Calculated with r2SCAN in GPAW, the band gap, lattice parameter b, volume per atom and lattice parameter c of 7 crystals of space group Cmm2 that contain oxygen are collected in the table below.

```
crystal,band gap (eV),b (Å),volume per atom (Å³),c (Å)
Hf2SiGeO8,3.391,6.4779,10.51,6.0560
NbCu3S2O2,1.529,7.8164,19.02,5.3263
TiVW2O8,0.000,6.7240,10.63,5.7232
Si2GeSnO8,3.356,6.2684,9.21,5.7479
TiIrW2O8,0.000,6.7896,10.92,5.7374
IrW2MoO8,0.000,6.8903,11.04,5.6226
IrRuW2O8,0.000,6.7893,10.95,5.7212
```

Crystals with a larger volume per atom mostly have a smaller lattice parameter c. The tendency does not hold for Hf2SiGeO8 and Si2GeSnO8. Of the two, Hf2SiGeO8 has the larger volume per atom (10.51 Å³ against 9.21 Å³), while its lattice parameter c is larger: 6.0560 Å against 5.7479 Å. Of all entries, Hf2SiGeO8 shows the largest lattice parameter c and NbCu3S2O2 the smallest, with 6.0560 Å and 5.3263 Å respectively.